A look at crystals of space group Pm that contain sulfur through their lattice parameter b and volume per atom

What follows is a table of 12 crystals of space group Pm that contain sulfur. For each, the lattice parameter b and volume per atom come from calculations with PBE+D3(BJ), carried out in VASP.

| crystal | b (Å) | volume per atom (Å³) |
|---|---|---|
| ZrHfTeSeS2 | 3.7110 | 24.765 |
| VPtSe3S | 3.5527 | 19.119 |
| NbBiSe2S2 | 3.6759 | 24.245 |
| NbSn3Se4S4 | 3.6346 | 24.082 |
| ReMo3Te4S4 | 3.2836 | 20.370 |
| NbW3Te4Se2S2 | 3.3679 | 21.734 |
| Zr4Se7S | 3.7250 | 24.047 |
| Zr2WMoS8 | 3.3047 | 18.956 |
| GaCuTeS | 3.5325 | 23.668 |
| ReWSe2S2 | 3.1531 | 18.592 |
| W3SnSe2S6 | 3.2672 | 19.386 |
| Zr4Te2Se3S3 | 3.6630 | 24.591 |

There is a general tendency in the table for a larger volume per atom to go along with a larger lattice parameter b. One exception is Zr4Te2Se3S3. Its volume per atom of 24.591 Å³ is larger than the 24.047 Å³ of Zr4Se7S, but its lattice parameter b, at 3.6630 Å, is smaller than that of Zr4Se7S, at 3.7250 Å. On average, the volume per atom is 19.667 Å³ for the 4 crystals that contain tungsten and 23.111 Å³ for the remaining ones. The largest volume per atom belongs to ZrHfTeSeS2 (24.765 Å³), while ReWSe2S2 has the smallest (18.592 Å³).